# A survey of crystals of space group Amm2 that contain boron by calculated shear modulus, longitudinal speed of sound and density

The table below collects the calculated shear modulus, longitudinal speed of sound and density of 10 crystals of space group Amm2 that contain boron, obtained with MACE-MPA-0 in MACE 0.3.16.

```
crystal         shear modulus (GPa)  longitudinal speed of sound (km/s)  density (g/cm³)
FeCo2Mo3B3                   125.26                                7.31             8.96
Ga3BP3N                       36.23                                5.18             4.24
FeNiB                        110.87                                6.94             7.73
TiNi5Si2B                     60.06                                6.23             6.90
Ti5NiSi2B                     88.62                                7.43             4.86
Ti5NiPb2B                     45.60                                4.66             7.98
Fe2CoMo3B3                   119.63                                7.10             8.89
Al2In4B2Sb3As5                19.38                                3.97             5.13
NaBSe2                        10.75                                3.57             3.13
Al2In4B2Sb7As                 19.13                                3.83             5.24
```

Broadly, the shear modulus and the density move in the same direction: the higher the one, the higher the other, with some exceptions. One exception is Ga3BP3N: its shear modulus is higher than that of Al2In4B2Sb7As (36.23 GPa against 19.13 GPa), yet its density, 4.24 g/cm³, is lower than that of Al2In4B2Sb7As, 5.24 g/cm³. In the comparison of Ti5NiSi2B with Ti5NiPb2B, the tendency is also broken. Here Ti5NiSi2B shows the higher shear modulus, 88.62 GPa as opposed to 45.60 GPa, but a density of 4.86 g/cm³ that is lower than the 7.98 g/cm³ of Ti5NiPb2B.